Calculated values of density, effective hole mass and minimum direct gap for crystals that contain antimony

The density, effective hole mass and minimum direct gap of 13 crystals that contain antimony are listed in the table below. All values were calculated with PBEsol in VASP 6.6.1.

| crystal | structure | density (g/cm³) | hole mass (mₑ) | minimum direct gap (eV) |
|---|---|---|---|---|
| Ir2SbAsS2 | P2_1 | 10.4 | 0.47 | 1.519 |
| Al2GaSbP2 | Imm2 | 3.7 | 0.23 | 0.672 |
| Al5Ga2InSb2As6 | Pm | 4.5 | 0.29 | 0.558 |
| ScCdSbS4 | I-4 | 3.6 | 0.92 | 1.357 |
| CsNa2Sb | Heusler | 3.9 | 0.20 | 0.796 |
| Al2GaSb3 | Cc | 4.7 | 0.13 | 0.895 |
| KNa4AgSb2 | R-3m | 3.4 | 0.36 | 0.924 |
| Sr3SbCl3 | Pm-3m | 3.4 | 0.32 | 1.504 |
| KNa4CuSb2 | R-3m | 3.3 | 0.38 | 0.974 |
| BaSrMg4Sb4 | P2/m | 4.4 | 0.22 | 0.789 |
| SrYbMg4Sb4 | P2/m | 4.9 | 0.19 | 0.698 |
| Al5GaSb4P2 | Cm | 4.0 | 0.25 | 0.431 |
| SbAsO4 | I4_1/a | 6.0 | 1.01 | 2.252 |

Crystals with a larger effective hole mass tend to have a larger minimum direct gap as well. An exception to this tendency is provided by Al5Ga2InSb2As6 and Al2GaSb3: Al5Ga2InSb2As6 has the larger effective hole mass of the two (0.29 mₑ against 0.13 mₑ), yet its minimum direct gap (0.558 eV) is smaller than that of Al2GaSb3 (0.895 eV). Values of the effective hole mass range from 0.13 mₑ for Al2GaSb3 to 1.01 mₑ for SbAsO4.